Densities of crystals of space group R-3m

The densities of 11 crystals of space group R-3m are shown below. They were computed with MACE 0.3.16 at the MACE-MPA-0 level. The mean atomic mass is not a calculated result. It follows from the chemical formula.

| crystal | density (g/cm³) | mean atomic mass (u) |
|---|---|---|
| KLaS2 | 3.403 | 60.53 |
| MgSiN2 | 3.856 | 20.10 |
| LiNbN2 | 4.960 | 31.96 |
| ScAl2InN4 | 5.390 | 33.72 |
| HfTi6C7 | 6.190 | 39.27 |
| AlAg | 6.646 | 67.43 |
| Y4InAgHg2 | 7.909 | 122.44 |
| MnPd | 8.692 | 80.68 |
| Al2Ni5Pt | 9.306 | 67.81 |
| NiMo | 9.570 | 77.32 |
| TaCo3 | 12.186 | 89.44 |

The density ranges from 3.403 g/cm³ for KLaS2 to 12.186 g/cm³ for TaCo3. The mean atomic mass and the density tend to rise together. A higher mean atomic mass usually goes with a higher density. The tendency does not hold for Y4InAgHg2 and NiMo. The mean atomic mass of Y4InAgHg2 is higher: 122.44 u against 77.32 u. But its density is lower: 7.909 g/cm³ against 9.570 g/cm³. The density of Y4InAgHg2 is below that of NiMo, even though Y4InAgHg2 has the heavier atoms. This follows from the volume per atom. For Y4InAgHg2 it is 25.706 Å³, and for NiMo it is 13.417 Å³. The larger volume more than makes up for the higher mass.